### Results for crystals that contain tellurium: density and linear thermal expansion coefficient at 300 K

Here you find 8 crystals that contain tellurium, each with its density and linear thermal expansion coefficient at 300 K. These numbers come from PBEsol calculations run in VASP 6.6.1.

```
crystal    structure  density (g/cm³)  linear thermal expansion at 300 K (×10⁻⁶/K)
Cd2TeS           R3m             5.45                                          5.5
Zn4Te3Se       P-4m2             5.66                                          8.1
Zn4Te3Se       P-43m             5.66                                          8.2
ZnGaInTe4        I-4             5.81                                          8.9
Ca4TeSe3       Pm-3m             4.04                                         15.7
SnTe             R3m             6.57                                         18.6
SnPbTe2       P4/mmm             7.46                                         21.5
RbAuTe      P6_3/mmc             6.89                                         24.5
```

- In most cases, the crystal with the larger linear thermal expansion coefficient at 300 K also has the higher density.
- An exception: Ca4TeSe3 has a linear thermal expansion coefficient at 300 K of 15.7 ×10⁻⁶/K and Zn4Te3Se (P-4m2) one of 8.1 ×10⁻⁶/K, so the linear thermal expansion coefficient at 300 K of Ca4TeSe3 is larger. Even so, the density of Ca4TeSe3 (4.04 g/cm³) is lower than that of Zn4Te3Se (P-4m2) (5.66 g/cm³).
- Averaged over the 3 crystals that contain selenium, the density is 5.12 g/cm³. For the remaining crystals the mean is 6.44 g/cm³.
- The highest density in the table belongs to SnPbTe2, with 7.46 g/cm³, and the lowest to Ca4TeSe3, with 4.04 g/cm³.